Computed degree of spin polarisation near the Fermi level, density of states near the Fermi level and net spin moment per atom for crystals that contain cobalt

Using GPAW with PW91, the degree of spin polarisation near the Fermi level, density of states near the Fermi level and net spin moment per atom were calculated for 8 crystals that contain cobalt, and the results are collected below. All calculations start from geometries previously relaxed with PBEsol. The mean atomic mass column follows from the formulas and is not an outcome of the calculations.

| crystal | structure | mean atomic mass (u) | degree of spin polarisation (%) | DOS within 0.2 eV of the Fermi level (states/eV per atom) | net moment per atom (μB) |
|---|---|---|---|---|---|
| AlCoCu2 | P4mm | 53.3 | 13.35 | 0.490 | 0.054 |
| CoCu2Sn | P4mm | 76.2 | 12.29 | 0.585 | 0.186 |
| In4CoCu3 | P3m1 | 88.6 | 42.71 | 0.687 | 0.151 |
| Co5Ni2Pt3 | P3m1 | 99.7 | 52.55 | 0.920 | 1.064 |
| Co6NiPt | P4/mmm | 75.9 | 69.14 | 1.095 | 1.368 |
| Fe2Co5Pt3 | P3m1 | 99.2 | 54.95 | 1.129 | 1.415 |
| MnCoNi6 | P4/mmm | 58.3 | 60.14 | 1.162 | 1.070 |
| FeCoPd2 | Heusler | 81.9 | 85.95 | 1.506 | 1.387 |

In general, the density of states near the Fermi level is higher where the net spin moment per atom is larger, although the trend is not strict. CoCu2Sn and In4CoCu3 run against this tendency. The net spin moment per atom of CoCu2Sn is larger (0.186 μB against 0.151 μB), yet its density of states near the Fermi level is lower (0.585 states/eV per atom against 0.687 states/eV per atom). The largest net spin moment per atom in the table belongs to Fe2Co5Pt3 (1.415 μB). The smallest belongs to AlCoCu2 (0.054 μB). For the 3 crystals that contain copper, the net spin moment per atom averages 0.130 μB. The remaining crystals average 1.261 μB. Although their net spin moment per atom is almost equal, at 1.368 μB for Co6NiPt and 1.387 μB for FeCoPd2, the two differ markedly in density of states near the Fermi level: 1.095 states/eV per atom against 1.506 states/eV per atom.